Computed volume per atom, Poisson's ratio, elastic constant C44 and bulk modulus of crystals that contain silver

For 16 crystals that contain silver, the volume per atom, Poisson's ratio, elastic constant C44 and bulk modulus given here were obtained from calculations with EAM, performed in LAMMPS 22 Jul 2025.

\begin{tabular}{lrrrrr}
\hline
crystal & structure & volume per atom (Å³) & Poisson's ratio & C44 (GPa) & bulk modulus (GPa) \\
\hline
Co4Ag3Pd & R-3m & 14.0 & 0.352 & 48.67 & 166.6 \\
Co2Ag & CdI2 type & 13.4 & 0.349 & 46.04 & 153.7 \\
CuAgPt & P3m1 & 14.4 & 0.346 & 40.35 & 147.4 \\
CoAg & WC type & 14.3 & 0.355 & 37.50 & 143.2 \\
Cu2AgPt & R3m & 13.9 & 0.370 & 32.51 & 141.6 \\
Co3CuAg2 & P3m1 & 13.5 & 0.364 & 35.40 & 140.0 \\
Fe2Co3Ag3 & P4mm & 13.7 & 0.341 & 80.76 & 138.4 \\
CoCuAg & P3m1 & 13.7 & 0.368 & 33.84 & 133.6 \\
CoCu2Ag & P3m1 & 13.3 & 0.381 & 28.61 & 129.6 \\
CoCuAg2 & R3m & 14.6 & 0.355 & 36.08 & 126.0 \\
Ag3Au2 & R-3m & 16.8 & 0.376 & 27.31 & 122.2 \\
ZrAg5 & F-43m & 18.3 & 0.346 & 43.29 & 106.8 \\
Al9CuAg2 & P4/mmm & 16.3 & 0.357 & 37.30 & 99.5 \\
Al3NiAg & R3m & 15.7 & 0.344 & 30.85 & 97.4 \\
Al6Ag & R-3 & 16.7 & 0.366 & 24.45 & 89.0 \\
AgPb & CsCl type & 23.1 & 0.425 & 27.45 & 67.2 \\
\hline
\end{tabular}

Of all the entries, AgPb shows the largest volume per atom (23.1 Å³), while CoCu2Ag shows the smallest volume per atom (13.3 Å³). The table shows a tendency for the bulk modulus to decrease as the volume per atom increases, such that crystals with a larger volume per atom mostly have a lower bulk modulus. One deviation concerns Co4Ag3Pd and CoCu2Ag. The volume per atom is larger for Co4Ag3Pd, at 14.0 Å³ against 13.3 Å³, but the bulk modulus of Co4Ag3Pd, 166.6 GPa, is higher than that of CoCu2Ag, 129.6 GPa. Another exception concerns CuAgPt, whose volume per atom of 14.4 Å³ is larger than the 13.7 Å³ of CoCuAg, while its bulk modulus of 147.4 GPa is nonetheless higher than the 133.6 GPa of CoCuAg. Among the crystals in the table, 8 contain cobalt. Their mean volume per atom is 13.8 Å³, compared with 16.9 Å³ for the remainder.